The table lists the density of states near the Fermi level and Fermi velocity of 11 crystals that contain oxygen, calculated with LDA in FLEUR. The calculations used structures relaxed beforehand with PBE. The mean atomic mass column followed directly from each formula and was not calculated.

| crystal | DOS within 0.2 eV of the Fermi level (states/eV per atom) | mean Fermi velocity (×10⁵ m/s) | mean atomic mass (u) |
|---|---|---|---|
| EuAgO2 (R-3m) | 1.23 | 0.85 | 73 |
| CdCoO2 (P4/mmm) | 1.25 | 0.97 | 51 |
| AgAuO (half-Heusler) | 1.04 | 1.41 | 107 |
| CdCuO2 (R3m) | 0.83 | 1.88 | 52 |
| MgFeO2 (R-3m) | 0.44 | 1.96 | 28 |
| CuO (P4_2/mmc) | 0.55 | 3.00 | 40 |
| MnCdO2 (P4/mmm) | 0.15 | 3.15 | 50 |
| LiInTeO (Pmm2) | 0.27 | 4.47 | 66 |
| CuO (rock salt) | 0.75 | 4.61 | 40 |
| Cu2SeO (P-4m2) | 0.44 | 4.65 | 56 |
| CuScO2 (P4/mmm) | 0.30 | 5.07 | 35 |

Where the density of states near the Fermi level was higher, the Fermi velocity was usually lower. Cu2SeO and MnCdO2 went against this tendency. Cu2SeO had the higher density of states near the Fermi level (0.44 states/eV per atom against 0.15 states/eV per atom), yet its Fermi velocity (4.65 ×10⁵ m/s) was higher than that of MnCdO2 (3.15 ×10⁵ m/s). The mean Fermi velocity was 3.84 ×10⁵ m/s for the 5 crystals that contain copper and 2.13 ×10⁵ m/s for all other entries.